# Calculated Young's modulus, elastic constant C11, elastic constant C13 and bulk modulus of crystals of space group P3m1

For 10 crystals of space group P3m1, the Young's modulus, elastic constant C11, elastic constant C13 and bulk modulus were calculated with PET-OMAD-S. The calculations were performed with UPET, and the results are collected in the table. From calculations of this kind it is not apparent whether all of these crystals can be made. Some of them exist only on paper.

```
crystal     Young's modulus (GPa)  C11 (GPa)  C13 (GPa)  bulk modulus (GPa)
Al2GaSb2As                  74.56         99       27.6               53.96
TiNbCN                     345.18        492      124.1              262.97
SnPbSeS                     48.25         50       20.2               30.27
Al2InBiAs2                  52.12         76       34.1               51.84
ZnBeS2                     116.20        144       42.9               84.54
TiMoSeS                    252.66        239      120.0              160.86
GaInAsP3                    59.08        103       35.5               62.01
GaInAs2N4                   43.78        164       74.1              124.19
Al2Ga4P3N3                 142.69        181       69.0              112.82
SiSnPb2                     44.16         60       21.6               38.23
```

The elastic constants C11 and Young's moduli in the table are broadly correlated: crystals with a higher elastic constant C11 mostly show a higher Young's modulus. Counter to this tendency, the Young's modulus of GaInAs2N4 (43.78 GPa) is lower than that of Al2GaSb2As (74.56 GPa), even though the elastic constant C11 of GaInAs2N4 is higher (164 GPa vs 99 GPa). The mean Young's modulus amounts to 57.38 GPa for the 4 crystals that contain arsenic and to 158.19 GPa for all other crystals in the table.